This table contains change in volume per atom and density of states near the Fermi level of 8 tantalum-doped crystals that contain iridium. The values come from PBEsol calculations run in the unnamed code.

| crystal | crystal structure | defect | change in volume (%) | DOS within 0.4 eV of the Fermi level (states/eV per atom) |
|---|---|---|---|---|
| IrMo3 | P4_2/mmc | Ta-doped, −1.2% biaxial strain in the (001) plane, cell of 32 atoms | 0.35 | 1.0 |
| ThIr2 | cubic Laves | Ta-doped, cell of 24 atoms | -1.46 | 0.9 |
| Ir | fcc | Ta-doped, cell of 27 atoms | 0.69 | 0.9 |
| Nb3Ir | Pm-3n | Ta-doped, cell of 32 atoms | 0.01 | 0.8 |
| TiIr3 | Cu3Au type | Ta-doped, cell of 32 atoms | 0.53 | 0.7 |
| VIr3 | Cu3Au type | Ta-doped, cell of 32 atoms | 0.97 | 0.6 |
| IrO2 | P4_2/mnm | Ta-doped, cell of 24 atoms | 1.82 | 0.4 |
| CaIrO3 | Cmcm | Ta-doped, cell of 30 atoms | 0.93 | 0.4 |

The largest change in volume per atom in the table belongs to Ta-doped IrO2 (1.82 %), the smallest to Ta-doped ThIr2 (-1.46 %). Change in volume per atom and density of states near the Fermi level tend to move in opposite directions here. Crystals with a larger change in volume per atom mostly show a lower density of states near the Fermi level. Compared with Ta-doped ThIr2, Ta-doped IrMo3 has a larger change in volume per atom (0.35 % against -1.46 %) but a higher density of states near the Fermi level (1.0 states/eV per atom against 0.9 states/eV per atom), contrary to the tendency.